### Films with (010) faces: work function and density of states near the Fermi level

Listed are 16 films with (010) faces with their work function and density of states near the Fermi level, all computed at the PBEsol level in VASP. Geometries come from a prior relaxation with PBE.

<table>
<tr><th>crystal</th><th>crystal structure</th><th>film</th><th>work function (eV)</th><th>DOS within 0.2 eV of the Fermi level (states/eV per atom)</th></tr>
<tr><td>Hf3O8(010)</td><td>Cmmm</td><td>16.8 Å</td><td>6.83</td><td>1.29</td></tr>
<tr><td>CuSe2(010)</td><td>Pnnm</td><td>18.7 Å</td><td>5.12</td><td>0.52</td></tr>
<tr><td>TaW(010)</td><td>Cmmm</td><td>18.5 Å</td><td>4.87</td><td>0.81</td></tr>
<tr><td>NiPtSi2(010)</td><td>Pmc2_1</td><td>17.6 Å</td><td>4.79</td><td>0.44</td></tr>
<tr><td>CoPdAs(010)</td><td>Pnma</td><td>5.5 Å</td><td>4.74</td><td>0.78</td></tr>
<tr><td>Ni2SiGe(010)</td><td>Pmn2_1</td><td>16.0 Å</td><td>4.71</td><td>0.45</td></tr>
<tr><td>NiGe(010)</td><td>Pmmn</td><td>10.1 Å</td><td>4.66</td><td>0.41</td></tr>
<tr><td>FeNi(010)</td><td>P4/mmm</td><td>7.2 Å</td><td>4.61</td><td>1.28</td></tr>
<tr><td>VNiPt(010)</td><td>Imm2</td><td>5.5 Å</td><td>4.58</td><td>1.70</td></tr>
<tr><td>GaAlSb2(010)</td><td>Cm</td><td>11.0 Å</td><td>4.40</td><td>0.29</td></tr>
<tr><td>CoNiSiGe(010)</td><td>Pmc2_1</td><td>17.7 Å</td><td>4.40</td><td>0.38</td></tr>
<tr><td>TiTaAl4(010)</td><td>Amm2</td><td>5.9 Å</td><td>4.36</td><td>0.65</td></tr>
<tr><td>TiSi(010)</td><td>Pnma</td><td>9.1 Å</td><td>3.98</td><td>0.61</td></tr>
<tr><td>ZrTiSi2(010)</td><td>P2_1/m</td><td>7.4 Å</td><td>3.79</td><td>0.61</td></tr>
<tr><td>ZrHfNiP(010)</td><td>P2_1/m</td><td>7.2 Å</td><td>3.71</td><td>0.86</td></tr>
<tr><td>ZrHfH4(010)</td><td>C2/m</td><td>5.3 Å</td><td>2.81</td><td>0.33</td></tr>
</table>

The density of states near the Fermi level ranges from 0.29 states/eV per atom for GaAlSb2(010) to 1.70 states/eV per atom for VNiPt(010). The work function and the density of states near the Fermi level show no clear relation in this table. The work function of NiGe(010) (4.66 eV) nearly matches that of FeNi(010) (4.61 eV), while the density of states near the Fermi level differs clearly, 0.41 states/eV per atom against 1.28 states/eV per atom.